Crystals of space group P3m1 that contain carbon: lattice parameter a and formation energy

The table below lists the lattice parameter a and formation energy of 14 crystals of space group P3m1 that contain carbon, all calculated with PBE in SIESTA 5.4.2.

\begin{tabular}{lrr}
\hline
crystal & a (Å) & formation energy (eV/atom) \\
\hline
TaNbC & 3.13 & -0.6225 \\
TiMoC & 3.02 & -0.5192 \\
NbW3CN3 & 2.92 & -0.4861 \\
HfMoC & 3.14 & -0.4664 \\
ZrWC & 3.15 & -0.3958 \\
TiCr3Al2C2 & 2.90 & -0.3379 \\
NbSi5C6 & 3.14 & -0.1035 \\
MoSi3C4 & 3.12 & 0.0179 \\
VWC2 & 3.24 & 0.2255 \\
SnGeSiC & 3.78 & 0.4195 \\
Nb2Ge3Pb4C3 & 3.50 & 0.6728 \\
VSiSnC & 3.40 & 0.7415 \\
WSnC2 & 3.47 & 0.8171 \\
Ge3Sn2Pb4C3 & 3.70 & 0.8360 \\
\hline
\end{tabular}

Most crystals with a larger lattice parameter a also show a higher formation energy, but this holds as a tendency rather than a rule. An example that breaks the trend is TaNbC, which has a larger lattice parameter a than TiCr3Al2C2 (3.13 Å and 2.90 Å) but a formation energy that is lower (-0.6225 eV/atom and -0.3379 eV/atom). For the 3 crystals that contain germanium, the lattice parameter a averages 3.66 Å, compared with 3.15 Å for all the others. Among these crystals, TiCr3Al2C2 has the smallest lattice parameter a, 2.90 Å, while SnGeSiC has the largest lattice parameter a, 3.78 Å. With nearly equal lattice parameter a (3.13 Å and 3.12 Å), TaNbC and MoSi3C4 still end up with quite different values of the formation energy, -0.6225 eV/atom and 0.0179 eV/atom.